Minimum direct gap, electron affinity and ionisation energy calculated for films that contain aluminium

The table below gives the minimum direct gap, electron affinity and ionisation energy for 12 films that contain aluminium. All values were obtained from PBEsol+D3 calculations carried out in GPAW. The crystal structures used in these calculations had been relaxed beforehand with PBE.

| crystal | crystal structure | film | minimum direct gap (eV) | electron affinity (eV) | ionisation energy (eV) |
|---|---|---|---|---|---|
| AlGaInAs3(11-20) | P3m1 | 8.3 Å | 1.17 | 4.0 | 5.132 |
| GaAlP2(100) | P-4m2 | 5.8 Å | 0.62 | 5.1 | 5.608 |
| AlIn2AsP2(11-20) | P3m1 | 8.3 Å | 1.43 | 3.9 | 5.273 |
| Al5Ga5Sb4As6(11-20) | – | 10 Å, Sb at the surface | 0.56 | 4.3 | 4.665 |
| Al5Ga5As6P4(11-20) | – | 10 Å, P at the surface | 0.99 | 4.5 | 5.309 |
| GaAlN2(100) | Pmn2_1 | 9.5 Å | 2.33 | 3.6 | 5.926 |
| GaAlAs2(11-20) | – | 10 Å, As at the surface | 1.02 | 4.4 | 5.185 |
| AlGa3As2P2(010) | Cm | 9.9 Å | 1.19 | 4.3 | 5.170 |
| Al3Ga3Sb3As2P(10-10) | P31m | 6.3 Å | 0.82 | 4.7 | 5.089 |
| Al2PN(11-20) | P3m1 | 3.5 Å | 2.67 | 3.0 | 5.613 |
| Al2O3(0001) | R-3c | 6.6 Å | 4.89 | 2.0 | 6.888 |
| LiAlO2(11-20) | R-3m | 12.7 Å | 3.61 | 2.3 | 5.896 |

For the majority of entries, a crystal whose ionisation energy is higher than that of another also has a larger minimum direct gap. For GaAlP2(100) and AlGaInAs3(11-20) the trend is reversed: GaAlP2(100) has the higher ionisation energy of the two (5.608 eV against 5.132 eV), while its minimum direct gap is smaller (0.62 eV against 1.17 eV). A further exception concerns Al5Ga5As6P4(11-20) and AlGa3As2P2(010): Al5Ga5As6P4(11-20) has the higher ionisation energy (5.309 eV against 5.170 eV), yet its minimum direct gap of 0.99 eV is smaller than the 1.19 eV found for AlGa3As2P2(010). Although the ionisation energy is almost identical for GaAlP2(100) (5.608 eV) and Al2PN(11-20) (5.613 eV), the minimum direct gap differs markedly, at 0.62 eV and 2.67 eV, respectively. Averaged over the 7 crystals that contain arsenic, the ionisation energy is 5.118 eV, against 5.986 eV for the others. Values of the ionisation energy span the interval between 4.665 eV, found for Al5Ga5Sb4As6(11-20), and 6.888 eV, found for Al2O3(0001).